Each row gives the calculated mean nearest-neighbour distance and band gap of one of 10 crystals that contain fluorine (r2SCAN+D3(BJ), GPAW).

| crystal | structure | mean nearest-neighbour distance (Å) | band gap (eV) |
|---|---|---|---|
| SF6 | Im-3m | 1.58 | 7.21 |
| AlF3 | ReO3 type | 1.80 | 8.58 |
| Ta2I2F11 | C2 | 2.00 | 0.00 |
| TiCl2F2 | Cmmm | 2.06 | 1.50 |
| AgF2 | Pbca | 2.09 | 0.00 |
| RbMgF3 | cubic perovskite | 2.19 | 8.40 |
| NaF | rock salt | 2.29 | 7.34 |
| NaBiF4 | R-3m | 2.33 | 4.98 |
| AuF | I4/mmm | 2.41 | 0.00 |
| CsTlF2 | P4/mmm | 2.88 | 3.37 |

Here mean nearest-neighbour distance and band gap vary without a clear connection.